Set: 15 point defects in crystals that contain tellurium. Quantities: distance to the site's neighbours and change in volume per atom. Source: MACE-MPA-0 calculations in MACE.

```
crystal        crystal structure                      defect  mean distance to neighbours (Å)  change in volume (%)
Bi2TeO2                   I4/mmm                      25% Sb                           2.1588                  −0.8
Cd8Te3SeS4                  P3m1                       25% P                           2.5387                  −0.1
Zn3Hg3Te2Se3S               P31m  Al-doped, cell of 36 atoms                           2.5419                   0.5
ZnHg6Te6Se                   R3m                     16.7% P                           2.5988                  −3.8
Zn4BeTe2Se3                 Imm2  Li-doped, cell of 30 atoms                           2.6122                   0.5
CuBiTeO                   P4/nmm  Pt-doped, cell of 32 atoms                           2.7638                  −0.3
HgZnTe2                    P-4m2                       5% Bi                           2.7776                   0.3
CrTe                   rock salt  Fe-doped, cell of 32 atoms                           2.8473                  −0.8
Mg3Cd3Te5Se                 P3m1                    11.1% In                           2.8839                   0.1
ZnTe                    wurtzite  Ca-doped, cell of 36 atoms                           2.9943                   2.2
Cd4TeSe3                  P4/mmm  Bi-doped, cell of 32 atoms                           2.9962                   0.1
Sn4Te3Se                    C2/m                    12.5% Al                           3.0219                   2.2
ZnCdTe2                      R3m                     6.25% I                           3.0472                   1.4
HgTe                 zinc blende                      25% Sb                           3.0734                  10.1
CdPbTe2                     R-3m                      25% Bi                           3.1686                   2.9
```

A larger change in volume per atom usually goes with a larger distance to the site's neighbours in this table. Compare Al-doped Zn3Hg3Te2Se3S and Fe-doped CrTe. Al-doped Zn3Hg3Te2Se3S has the larger change in volume per atom, 0.5 % against −0.8 %. Its distance to the site's neighbours, 2.5419 Å, is still smaller than the 2.8473 Å of Fe-doped CrTe. Likewise, Li-doped Zn4BeTe2Se3 does not follow the tendency when set against Mg3Cd3Te5Se with 11.1% In. Its change in volume per atom is 0.5 %, while Mg3Cd3Te5Se with 11.1% In has 0.1 %. So Li-doped Zn4BeTe2Se3 has the larger change in volume per atom. Its distance to the site's neighbours of 2.6122 Å is still smaller than the 2.8839 Å of Mg3Cd3Te5Se with 11.1% In. The distance to the site's neighbours spans from 2.1588 Å for Bi2TeO2 with 25% Sb to 3.1686 Å for CdPbTe2 with 25% Bi.